Data brief: bulk modulus, shear modulus and elastic constant C44 of crystals of space group I-4m2

The bulk modulus, shear modulus and elastic constant C44 of 13 crystals of space group I-4m2 were computed at the SevenNet-l3i5 level with SevenNet 0.13.0. The table below gives the results.

```
crystal    bulk modulus (GPa)  shear modulus (GPa)  C44 (GPa)
VCoB2                  255.08               125.91     120.99
Ta2Mo2CN               225.01                81.60      64.32
AlCuRu2                207.20                33.53      34.91
ZrHfGe2O8              196.87                83.45      79.90
LuNbGe2O8              187.68                76.77      70.04
AlGa2N3                177.52                96.71     143.61
LaTaSi2O8              171.63                61.39      49.97
AlGa2P3                 78.06                40.06      53.03
Si2Sn3C                 63.43                25.02      33.42
AlGa2As3                61.58                29.51      37.55
SrCoNiAs2               54.62                21.80      27.47
ZnCd2Se2S               50.67                16.61      23.29
BaMnCoAs2               48.78                23.47      27.63
```

The shear modulus mostly rose with the bulk modulus across the table. Against this, AlCuRu2 had a higher bulk modulus than AlGa2N3 (207.20 GPa and 177.52 GPa), while its shear modulus was lower (33.53 GPa and 96.71 GPa). The mean bulk modulus was 54.99 GPa for the 3 crystals that contain arsenic and 161.31 GPa for all other entries.